This table contains 6 crystals of four elements. Their minimum optical phonon frequency, maximum zone-centre phonon frequency without LO shift and band gap were computed in CP2K with PBEsol.

```
crystal     structure  min. optical phonon at Γ (cm⁻¹)  max. phonon at Γ, no LO shift (cm⁻¹)  band gap (eV)
In2Ni3PBr         R3m                             86.8                                430.54           0.00
TaPb2BiO6       Fm-3m                           −212.7                                820.93           0.70
Ca2AsH3O6       P-62m                             56.7                               3665.03           0.84
HfTi2CN2         P3m1                            146.6                                647.52           0.00
Cd2HgSeS2        Imm2                             29.7                                281.40           0.15
Ge6Te2Se3S       C2/m                           −101.1                                184.15           0.00
```

Where the maximum zone-centre phonon frequency without LO shift is higher, the band gap is mostly larger too. This tendency is not followed by HfTi2CN2 and Cd2HgSeS2. Although HfTi2CN2 has the higher maximum zone-centre phonon frequency without LO shift (647.52 cm⁻¹, compared with 281.40 cm⁻¹ for Cd2HgSeS2), its band gap of 0.00 eV is smaller than the 0.15 eV of Cd2HgSeS2.

The band gaps given by PBEsol are usually smaller than measured values. Imaginary phonon frequencies are reported as negative values in the table below. Any structure for which such a value is found is not stable in the given form.